# Crystals that contain vanadium: calculated band gaps

This table gives band gaps for 9 crystals that contain vanadium. The values are not measured. They were calculated with r2SCAN0, using VASP. The crystal structures were relaxed beforehand with a different method, PBEsol. The mean atomic mass follows from the chemical formula alone, so it is not a calculated result.

<table>
<tr><th>crystal</th><th>mean atomic mass (u)</th><th>band gap (eV)</th></tr>
<tr><td>VTl3Se2S2 (Fmm2)</td><td>110.8</td><td>2.84</td></tr>
<tr><td>VTl3Se3S (R3m)</td><td>116.6</td><td>3.00</td></tr>
<tr><td>VTl3Se4 (I-43m)</td><td>122.5</td><td>3.11</td></tr>
<tr><td>VTl3SeS3 (R3m)</td><td>104.9</td><td>3.13</td></tr>
<tr><td>VTl3S4 (I-43m)</td><td>99.0</td><td>3.54</td></tr>
<tr><td>VF2 (rutile)</td><td>29.6</td><td>4.28</td></tr>
<tr><td>YV2BiO8 (I-4)</td><td>44.0</td><td>4.55</td></tr>
<tr><td>YV2InO8 (I-4)</td><td>36.1</td><td>4.58</td></tr>
<tr><td>Li2NbVO6 (Amm2)</td><td>25.4</td><td>4.87</td></tr>
</table>

Crystals with a higher mean atomic mass mostly have a smaller band gap. This is a tendency, not a strict rule. Compare VTl3Se4 and VTl3Se2S2. VTl3Se4 has the higher mean atomic mass, 122.5 u against 110.8 u. Its band gap, however, is larger: 3.11 eV against 2.84 eV.